**Results for crystals of three elements: mean nearest-neighbour distance, shear modulus, Poisson's ratio and bulk modulus**

Below are the mean nearest-neighbour distance, shear modulus, Poisson's ratio and bulk modulus of 17 crystals of three elements. They were calculated with tblite 0.8.0, using GFN1-xTB.

| crystal | mean nearest-neighbour distance (Å) | shear modulus (GPa) | Poisson's ratio | bulk modulus (GPa) |
|---|---|---|---|---|
| B6AsN5 (P31m) | 1.6273 | 260.74 | 0.173 | 312.2 |
| Si2SnN4 (Imma) | 1.8458 | 159.54 | 0.203 | 214.9 |
| B4AsP3 (R3m) | 1.9866 | 133.66 | 0.175 | 161.1 |
| B5As2P3 (C2) | 1.9926 | 132.49 | 0.173 | 158.2 |
| TiVC2 (Fd-3m) | 2.0759 | 128.12 | 0.279 | 247.0 |
| Ti5C2N3 (R-3m) | 2.0764 | 115.23 | 0.298 | 246.6 |
| Ga4SnO8 (C2/m) | 1.8596 | 41.23 | 0.331 | 107.9 |
| Al3GaP4 (Pm) | 2.4036 | 36.48 | 0.258 | 63.1 |
| Al4AsP3 (Cm) | 2.3908 | 35.84 | 0.281 | 69.6 |
| Al6AsP5 (P3m1) | 2.3970 | 35.50 | 0.280 | 69.0 |
| Ga2InP3 (P6_3mc) | 2.4489 | 35.04 | 0.291 | 72.3 |
| GaInP2 (Cm) | 2.4472 | 33.55 | 0.299 | 72.1 |
| Si21Ge2Sn (Cmm2) | 2.4141 | 31.99 | 0.318 | 77.2 |
| Ga2InAs3 (P6_3mc) | 2.4857 | 24.69 | 0.318 | 59.6 |
| In8As5P3 (Pm) | 2.5962 | 17.58 | 0.362 | 58.0 |
| Cu6Br5Cl (P31m) | 2.4546 | 11.75 | 0.395 | 52.0 |
| Ag4Br3Cl (P-43m) | 2.6745 | 5.26 | 0.433 | 37.8 |

Crystals with a higher bulk modulus mostly had a higher shear modulus as well. One exception was Si21Ge2Sn: its bulk modulus was higher than that of Al3GaP4 (77.2 GPa against 63.1 GPa), yet its shear modulus was lower (31.99 GPa against 36.48 GPa).

The 3 crystals that contain nitrogen had a mean bulk modulus of 257.9 GPa, the others one of 93.2 GPa. B6AsN5 had the highest bulk modulus in the table (312.2 GPa), and Ag4Br3Cl had the lowest bulk modulus (37.8 GPa).